Crystals of four elements and their band gaps

Listed here are 20 crystals of four elements together with their band gaps. The calculations used HSE06 as implemented in VASP. The calculations start from structures already relaxed with PBE. The column of mean atomic mass is taken from the formulas alone.

| crystal | structure | band gap (eV) | mean atomic mass (u) |
|---|---|---|---|
| ScTiTaO6 | P4_2nm | 3.766 | 41.09 |
| Li2TaNbO6 | C2/m | 5.124 | 38.37 |
| Li2AlGaO4 | C222_1 | 5.564 | 21.82 |
| In2CuAgSe4 | I-42m | 0.535 | 89.62 |
| RbKSn2I6 | P4/mmm | 0.960 | 112.34 |
| Zn2HgAsP | P4mm | 0.000 | 87.45 |
| NaLaTi2O6 | P4/mmm | 3.330 | 35.36 |
| HfTiSi2O8 | I-4m2 | 4.063 | 34.21 |
| Cs4SnPBr3 | P-6m2 | 0.000 | 102.34 |
| SrTi2SnO6 | Fm-3m | 2.548 | 39.81 |
| Ba2ZnMoO6 | Fm-3m | 3.481 | 53.20 |
| HfSi2SnO8 | P1 | 5.083 | 40.11 |
| Na6BiSbO8 | P2 | 2.591 | 37.29 |
| BaSc2B2O7 | R32 | 5.767 | 30.07 |
| GaAgSeS | I2_12_12_1 | 1.625 | 72.16 |
| YSc6InN8 | Pmm2 | 1.260 | 36.59 |
| In4SbAsP2 | P-42m | 0.353 | 89.74 |
| ScFe2BiO6 | R3 | 2.967 | 46.16 |
| BaCd2TeC | P3m1 | 0.578 | 100.35 |
| Al2In2As3P | R3m | 1.256 | 67.42 |

Crystals with a higher mean atomic mass mostly have a smaller band gap. Compare Ba2ZnMoO6 with YSc6InN8. Ba2ZnMoO6 has the higher mean atomic mass, 53.20 u against 36.59 u, and still its band gap of 3.481 eV is larger than the 1.260 eV of YSc6InN8.